# The ionisation energy and electron affinity of films that contain cadmium

The table below lists the ionisation energy and electron affinity of 12 films that contain cadmium, all of which were calculated with PBE in GPAW 26.7.0. Structural relaxation had already been carried out with PBEsol before these values were calculated.

```json
[
  {"crystal": "CdPbTe2(11-20)", "crystal structure": "R-3m", "film": "6.6 Å", "ionisation energy (eV)": 4.495, "electron affinity (eV)": 4.38},
  {"crystal": "CaCdGeP2(11-20)", "crystal structure": "P6_3mc", "film": "5.9 Å", "ionisation energy (eV)": 4.638, "electron affinity (eV)": 4.59},
  {"crystal": "CdHgTeS(11-20)", "crystal structure": "P3m1", "film": "4.4 Å", "ionisation energy (eV)": 5.542, "electron affinity (eV)": 3.68},
  {"crystal": "Cd2TeSe(11-20)", "crystal structure": "P3m1", "film": "4.4 Å", "ionisation energy (eV)": 5.665, "electron affinity (eV)": 3.47},
  {"crystal": "ZnCdSe2(11-20)", "crystal structure": "R3m", "film": "8.3 Å", "ionisation energy (eV)": 5.702, "electron affinity (eV)": 4.07},
  {"crystal": "Cd2SeS(11-20)", "crystal structure": "R3m", "film": "6.3 Å", "ionisation energy (eV)": 5.738, "electron affinity (eV)": 4.04},
  {"crystal": "ZnCd2SeS2(010)", "crystal structure": "Imm2", "film": "12.2 Å", "ionisation energy (eV)": 5.748, "electron affinity (eV)": 4.21},
  {"crystal": "CdSe(11-20)", "crystal structure": "wurtzite", "film": "4.3 Å", "ionisation energy (eV)": 5.858, "electron affinity (eV)": 3.70},
  {"crystal": "Zn3CdO4(010)", "crystal structure": "Cm", "film": "5.0 Å", "ionisation energy (eV)": 5.917, "electron affinity (eV)": 4.58},
  {"crystal": "MgCd3Se2S2(010)", "crystal structure": "Cm", "film": "8.4 Å", "ionisation energy (eV)": 6.024, "electron affinity (eV)": 4.10},
  {"crystal": "MgCdSe2(110)", "crystal structure": "I-42d", "film": "17.0 Å", "ionisation energy (eV)": 6.038, "electron affinity (eV)": 4.20},
  {"crystal": "CdZnS2(11-20)", "crystal structure": "P3m1", "film": "7.9 Å", "ionisation energy (eV)": 6.122, "electron affinity (eV)": 3.92}
]
```

No consistent trend links the ionisation energy to the electron affinity across these crystals. CaCdGeP2(11-20) and Zn3CdO4(010) have almost the same electron affinity (4.59 eV and 4.58 eV), yet their ionisation energy differs clearly, at 4.638 eV and 5.917 eV. On average, the electron affinity is 3.84 eV among the 3 crystals that contain tellurium, compared with 4.16 eV among the rest of the table.